Here we look at 14 point defects in crystals that contain phosphorus. Their density of states near the Fermi level and substitution energy were calculated with PBEsol in the unnamed code and are given in the table.

```
crystal      crystal structure                      defect  DOS within 0.4 eV of the Fermi level (states/eV per atom)  substitution energy (eV)
InP                  rock salt  Cl-doped, cell of 32 atoms                                                      0.434                     −2.06
AlP                  NiAs type   S-doped, cell of 48 atoms                                                      0.132                     −1.20
Ca3As2P                  P-62m  Sc-doped, cell of 36 atoms                                                      0.150                     −0.12
CaZnNiP2                 I-4m2  Pt-doped, cell of 25 atoms                                                      0.388                     −0.08
CrP                       Pnma  Mn-doped, cell of 32 atoms                                                      0.879                     −0.08
Ga4In2Sb3P3               Pmm2  Cd-doped, cell of 24 atoms                                                      0.103                      0.15
Ba3Zn2Au2P4              P-3m1  Ga-doped, cell of 44 atoms                                                      0.248                      0.28
SrPt3P                  P4/nmm  Ba-doped, cell of 30 atoms                                                      0.378                      0.35
Pd3P                      Pnma  As-doped, cell of 32 atoms                                                      0.380                      0.79
MoP                    WC type  Fe-doped, cell of 36 atoms                                                      0.406                      1.11
AlGaPN                     R3m  Ge-doped, cell of 28 atoms                                                      0.126                      1.20
MoP2                    Cmc2_1  Pt-doped, cell of 36 atoms                                                      0.232                      2.22
Nb4As3P                     Cm  Sb-doped, cell of 48 atoms                                                      0.268                      2.31
Ta2WMoP4                  Amm2  Te-doped, cell of 24 atoms                                                      0.347                      3.13
```

In this table the substitution energy and the density of states near the Fermi level are not related in any clear way. The highest density of states near the Fermi level belongs to Mn-doped CrP (0.879 states/eV per atom). The lowest density of states near the Fermi level belongs to Cd-doped Ga4In2Sb3P3 (0.103 states/eV per atom).